## Calculated lattice parameter a and maximum zone-centre phonon frequency without LO shift of crystals of space group P3m1 that contain germanium

The table below lists the lattice parameter a and maximum zone-centre phonon frequency without LO shift of 7 crystals of space group P3m1 that contain germanium, all of which were calculated with LDA in the unnamed code.

| crystal | a (Å) | max. phonon at Γ, no LO shift (cm⁻¹) |
|---|---|---|
| SiGe2Sn | 4.064 | 355.4 |
| SiGe7 | 3.945 | 396.6 |
| SiGe3 | 3.921 | 402.4 |
| GeSn2C | 3.850 | 532.2 |
| Nb2GeC | 3.156 | 634.2 |
| Ta2GeC | 3.156 | 677.3 |
| Si3GeSnC3 | 3.336 | 821.2 |

Crystals with a higher maximum zone-centre phonon frequency without LO shift tend to have a smaller lattice parameter a, although the trend is not strict. One pair that departs from this trend is Si3GeSnC3 and Nb2GeC. Although the maximum zone-centre phonon frequency without LO shift of Si3GeSnC3 is higher (821.2 cm⁻¹ compared with 634.2 cm⁻¹), its lattice parameter a of 3.336 Å is larger than the 3.156 Å found for Nb2GeC.